The values below are calculated, not measured. They give the effective hole mass, Poisson's ratio and density of 8 crystals that contain sodium, from PBEsol runs in SIESTA 5.4.2.

```
crystal       structure  hole mass (mₑ)  Poisson's ratio  density (g/cm³)
NaAsPI             P4mm             0.9           0.3507              3.6
Ba2NaLiPd2H6      P-3m1             0.5           0.3349              4.9
Na5Ag3Se4         P-43m             0.3           0.3112              4.5
Na2SnO3            Cmcm             2.8           0.3050              3.9
KNaI2              R-3m             0.9           0.2920              3.5
K2Na3Cl5         I4/mmm             2.1           0.2693              2.1
Na3Sb          P6_3/mmc             0.2           0.2337              2.7
Na3LiH4           Pm-3m             1.0           0.1504              1.3
```

- The Poisson's ratio ranges from 0.1504 for Na3LiH4 to 0.3507 for NaAsPI.
- The Poisson's ratio and the density tend to rise together. A higher Poisson's ratio usually comes with a higher density.
- Na5Ag3Se4 and NaAsPI are a counterexample. With 0.3507 against 0.3112, NaAsPI has the higher Poisson's ratio. But its density is lower: 3.6 g/cm³, against 4.5 g/cm³ for Na5Ag3Se4.